**Calculated minimum direct gaps for crystals of space group Cm**

Using SIESTA with LDA, we computed the minimum direct gaps of 11 crystals of space group Cm. The results are listed in the table. Before these calculations, all structures had been relaxed with PBEsol. The mean atomic mass followed from the formula and was therefore not one of the calculated results.

```
crystal	mean atomic mass (u)	minimum direct gap (eV)
GaAl3N4	25.84	3.7
Mg2Al3GaO8	23.38	3.4
AlGa2BN4	29.16	3.0
ScGa2B3N6	25.07	2.8
YSc3InN5	40.86	1.2
YSc2In3N6	50.61	1.1
Cd7HgS8	77.75	0.9
Si9Ge	32.54	0.8
Si5Ge3	44.79	0.8
Si7Ge5	46.65	0.4
Al2In3SbAs4	81.99	0.2
```

GaAl3N4 had the largest minimum direct gap of all the crystals, 3.7 eV, whereas the minimum direct gap of Al2In3SbAs4 was the smallest, 0.2 eV. I found that a higher mean atomic mass usually went together with a smaller minimum direct gap. An exception to this was YSc2In3N6: its mean atomic mass (50.61 u) was higher than that of Si9Ge (32.54 u), but its minimum direct gap (1.1 eV) was larger than that of Si9Ge (0.8 eV). The mean minimum direct gap was 3.2 eV for the 4 crystals that contain gallium and 0.8 eV for the remaining ones.